**Table of density, effective electron mass and band gap for crystals that contain selenium**

Calculations with WC in GPAW give the density, effective electron mass and band gap of the 10 crystals that contain selenium shown in the table.

```json
[
  {"crystal": "RuTeSe (Pmn2_1)", "density (g/cm³)": 8.4, "electron mass (mₑ)": 0.8, "band gap (eV)": 0.47},
  {"crystal": "BeCd2HgSe4 (Pmm2)", "density (g/cm³)": 6.2, "electron mass (mₑ)": 0.1, "band gap (eV)": 0.40},
  {"crystal": "CdPbSe2 (P-4m2)", "density (g/cm³)": 6.0, "electron mass (mₑ)": 0.3, "band gap (eV)": 0.65},
  {"crystal": "Zn2TeSe (Pmc2_1)", "density (g/cm³)": 5.6, "electron mass (mₑ)": 0.1, "band gap (eV)": 1.04},
  {"crystal": "CaCo2Se4 (spinel)", "density (g/cm³)": 5.4, "electron mass (mₑ)": 0.4, "band gap (eV)": 0.52},
  {"crystal": "SrSe (CsCl type)", "density (g/cm³)": 5.2, "electron mass (mₑ)": 0.4, "band gap (eV)": 1.25},
  {"crystal": "MgZnCdSe3 (P3m1)", "density (g/cm³)": 4.8, "electron mass (mₑ)": 0.1, "band gap (eV)": 0.95},
  {"crystal": "CaSe (CsCl type)", "density (g/cm³)": 4.2, "electron mass (mₑ)": 0.5, "band gap (eV)": 0.65},
  {"crystal": "SiSe2 (I-42d)", "density (g/cm³)": 4.1, "electron mass (mₑ)": 0.5, "band gap (eV)": 2.22},
  {"crystal": "Ca2MgSe3 (P-3m1)", "density (g/cm³)": 4.0, "electron mass (mₑ)": 0.4, "band gap (eV)": 2.07}
]
```

A larger band gap mostly goes with a lower density in this table. An exception: Zn2TeSe has a larger band gap than CaSe (1.04 eV and 0.65 eV), but the density of Zn2TeSe, 5.6 g/cm³, is higher than that of CaSe, 4.2 g/cm³. The density is highest for RuTeSe and lowest for Ca2MgSe3, at 8.4 g/cm³ and 4.0 g/cm³ respectively. Averaged over the 3 crystals that contain calcium, the density is 4.5 g/cm³, compared with 5.8 g/cm³ for the remaining crystals.